### Table of formation energy and density for crystals of space group R3m that contain sulfur

We calculate the formation energy and density of 15 crystals of space group R3m that contain sulfur with PBE, using VASP 6.6.1, and collect the results in the table below.

```
crystal,formation energy (eV/atom),density (g/cm³)
Mg2Cd3S5,-0.94,3.7
Cd7SeS6,-0.63,4.7
Mg5Te4S,-0.94,3.4
MgZn3CdS5,-0.87,3.7
Mg2Zn5Te6S,-0.58,4.7
CaSnS3,-0.78,3.6
Cd7Se5S2,-0.62,5.1
Zn3Be2SeS4,-0.81,3.8
Rb3KSeS4,-0.67,2.7
Zn2Hg2TeSe2S,-0.35,6.4
CdHgSeS,-0.39,6.2
GeSn3TeS7,-0.25,4.4
Co3Si2SeS,-0.19,6.1
Zn5Pb2Te6S,-0.38,5.7
Cu5SeS4,-0.16,4.8
```

You can see a tendency for the formation energy to be higher where the density is higher. Cd7Se5S2 does not fit this tendency: its density is higher than that of GeSn3TeS7 (5.1 g/cm³ against 4.4 g/cm³), yet its formation energy is lower, -0.62 eV/atom against -0.25 eV/atom.